**Summary of mean nearest-neighbour distance and surface energy for films with (001) faces**

For 12 films with (001) faces, the mean nearest-neighbour distance and surface energy were calculated with PET-MAD-S 1.6+D3(BJ) in UPET. The results are given in the following table.

| crystal | crystal structure | film | mean nearest-neighbour distance (Å) | surface energy (J/m²) |
|---|---|---|---|---|
| KHgSe(001) | C2/m | 21.7 Å | 2.92 | 0.3 |
| NaBr(001) | rock salt | 14.8 Å | 2.92 | 0.3 |
| CaS(001) | rock salt | 11.3 Å | 2.81 | 0.7 |
| AgCl(001) | rock salt | 14.0 Å | 2.73 | 0.4 |
| KF(001) | rock salt | 15.9 Å | 2.64 | 0.3 |
| RuGe(001) | P2_13 | 12.0 Å | 2.46 | 2.3 |
| TiPtSi(001) | Pnma | 18.3 Å | 2.46 | 2.8 |
| NaF(001) | rock salt | 11.6 Å | 2.28 | 0.5 |
| RuP3(001) | P-1 | 10.9 Å | 2.22 | 2.0 |
| ScN(001) | rock salt | 9.0 Å | 2.19 | 1.8 |
| Sr2TiO4(001) | I4/mmm | 6.3 Å | 2.15 | 0.9 |
| ZrHfO4(001) | P2_1 | 15.7 Å | 2.04 | 3.1 |

As a rule, though not without exceptions, the crystals with the larger mean nearest-neighbour distance are those with the lower surface energy. This does not hold for TiPtSi(001) and Sr2TiO4(001). The mean nearest-neighbour distance is 2.46 Å for TiPtSi(001) and 2.15 Å for Sr2TiO4(001), whereas the surface energy is 2.8 J/m² for TiPtSi(001) and 0.9 J/m² for Sr2TiO4(001), so that the surface energy of TiPtSi(001) is higher.